## Crystals that contain zirconium: density, mean nearest-neighbour distance and formation energy

This table lists density, mean nearest-neighbour distance and formation energy for 12 crystals that contain zirconium, all calculated with MS0 in VASP 6.6.1.

```
crystal	structure	density (g/cm³)	mean nearest-neighbour distance (Å)	formation energy (eV/atom)
ZrIrAs	half-Heusler	10.53	2.6378	-1.017
ZrInAu	half-Heusler	10.06	2.7851	-0.729
LuZrN2	R-3m	9.74	2.3094	-1.875
ZrTiGe	P4/nmm	6.42	2.6370	-0.477
ZrS	NiAs type	5.79	2.6434	-1.636
ZrS	rock salt	5.75	2.6105	-1.398
ZrS	P4/nmm	5.67	2.6206	-1.540
BaZrPI	R3m	5.42	2.8761	-1.144
SrZrPI	R3m	5.03	2.8478	-1.105
ZrS	wurtzite	4.70	2.4943	-1.172
ZrTiO4	I-4m2	4.34	1.9889	-3.481
Zr2N2O	I4/mmm	4.24	2.0378	-2.321
```

In most cases, a crystal with a larger mean nearest-neighbour distance also has a higher formation energy. It doesn't hold for BaZrPI compared with ZrTiGe. Its mean nearest-neighbour distance is larger (2.8761 Å against 2.6370 Å), yet its formation energy, at -1.144 eV/atom, is lower than that of ZrTiGe, at -0.477 eV/atom. Of all the crystals listed, ZrTiGe comes out with the highest formation energy, -0.477 eV/atom, while ZrTiO4 has the lowest, -3.481 eV/atom.